We calculated the formation energy and volume per atom of 13 crystals of three elements. The method was PET-OMat-S, and the program was UPET 0.3.1. The results are in the table.

| crystal | structure | formation energy (eV/atom) | volume per atom (Å³) |
|---|---|---|---|
| Ge2SnPb | R3m | 0.1522 | 31.78 |
| Ca4TeSe3 | Pm-3m | -1.8968 | 28.19 |
| CaGa2Si2 | P4mm | -0.0512 | 24.23 |
| PdSbSe | P2_13 | -0.4056 | 22.07 |
| TiSnS4 | Cmmm | -0.6794 | 21.87 |
| MgGaAu2 | P6_3/mmc | -0.4297 | 18.66 |
| TaRu9W2 | P-3m1 | -0.0792 | 14.51 |
| Mn3Zn4Cu | Im-3m | 0.0121 | 13.52 |
| CoNiGe2 | Pmc2_1 | -0.2633 | 13.43 |
| TiNiSi2 | Pmn2_1 | -0.5380 | 13.07 |
| Mn2CoRh | Heusler | -0.1014 | 12.86 |
| Fe4Ni3Pt | C2/m | -0.1073 | 11.94 |
| Ti2Si3C5 | P3m1 | -0.1660 | 11.59 |

The largest volume per atom belonged to Ge2SnPb. It came to 31.78 Å³. The smallest belonged to Ti2Si3C5, at 11.59 Å³. In these crystals, the formation energy did not follow the volume per atom in any clear way. The mean volume per atom was 12.81 Å³ for the 3 crystals that contain nickel. It was 19.93 Å³ for all other crystals.